The table below covers 9 crystals that contain palladium. Its columns give the formation energy and volume per atom. None of these values was measured. They come from PBEsol calculations in the unnamed code. The mean atomic mass is listed for comparison. It is worked out from the formula alone.

\begin{tabular}{lrrrr}
\hline
crystal & structure & formation energy (eV/atom) & mean atomic mass (u) & volume per atom (Å³) \\
\hline
Co3Pd2PtO6 & C2/m & -0.9083 & 57 & 10.08 \\
NiPdB & P4/nbm & -0.1998 & 59 & 10.07 \\
CoNi6Pd & R-3m & 0.1328 & 65 & 11.09 \\
PdPtSi4 & Fdd2 & -0.4083 & 69 & 15.66 \\
Pd2Ru3Si3Ge2 & Cmmm & -0.3926 & 75 & 13.38 \\
ScPdSb & half-Heusler & -1.0747 & 91 & 20.75 \\
TiPd7 & Fm-3m & -0.3336 & 99 & 14.54 \\
TaPd5 & C2/m & -0.4182 & 119 & 14.82 \\
Au2PdSn3 & P-3m1 & -0.3293 & 143 & 21.41 \\
\hline
\end{tabular}

The volume per atom spans a range from 10.07 Å³ for NiPdB to 21.41 Å³ for Au2PdSn3. Crystals with a larger volume per atom tend to have a higher mean atomic mass as well. Compare PdPtSi4 with TiPd7. The volume per atom is 15.66 Å³ for PdPtSi4 and 14.54 Å³ for TiPd7. By the tendency, you would expect the opposite of what we find: the mean atomic mass of PdPtSi4 is lower, 69 u against 99 u.